Calculated values of density, volume per atom and minimum direct gap for 6 crystals with the fluorite structure follow. All runs used TPSS in VASP.

```
crystal  density (g/cm³)  volume per atom (Å³)  minimum direct gap (eV)
BaCl2               3.48                 33.12                      6.0
SnO2                7.57                 11.02                      1.6
ZrO2                6.15                 11.09                      3.9
HfO2               10.80                 10.79                      3.9
ThO2                9.94                 14.70                      4.7
BaI2                4.50                 48.16                      3.9
```

BaI2 has the largest volume per atom in the table (48.16 Å³), and HfO2 has the smallest (10.79 Å³). The volume per atom tends to be smaller where the density is higher. Compare ThO2 and SnO2: the density is 9.94 g/cm³ against 7.57 g/cm³, the volume per atom 14.70 Å³ against 11.02 Å³, so ThO2 combines a higher density with a volume per atom that is larger.